Here are the effective electron mass, volume per atom and formation energy I calculated for 8 crystals of space group Pm, using PBEsol as implemented in VASP. The column with the mean atomic mass needs no calculation, as it is fixed by the formula.

```
crystal	electron mass (mₑ)	volume per atom (Å³)	mean atomic mass (u)	formation energy (eV/atom)
ScAl4Ga2InO12	0.356	10.49	29.96	-2.623
RbNa3Li4O4	0.431	12.26	20.52	-1.462
Mg3HgSeS3	0.180	24.04	56.08	-1.071
AlGaB4N6	0.430	7.48	18.67	-0.923
Zr2Si2GeSnN8	0.371	13.73	38.72	-0.794
Zn5HgS6	0.143	20.17	59.99	-0.693
Al5GaSb5As	0.068	28.12	74.03	-0.142
GeSn2N4	0.140	14.83	52.30	0.098
```

No crystal in the table has a volume per atom above that of Al5GaSb5As, which is 28.12 Å³, or below that of AlGaB4N6, which is 7.48 Å³. The mean atomic mass and the volume per atom broadly go together here, so that a higher mean atomic mass usually comes with a larger volume per atom. Not every pair fits, though. ScAl4Ga2InO12 has a mean atomic mass of 29.96 u and RbNa3Li4O4 one of 20.52 u, so ScAl4Ga2InO12 is the one with the higher mean atomic mass, and still its volume per atom of 10.49 Å³ is smaller than the 12.26 Å³ of RbNa3Li4O4.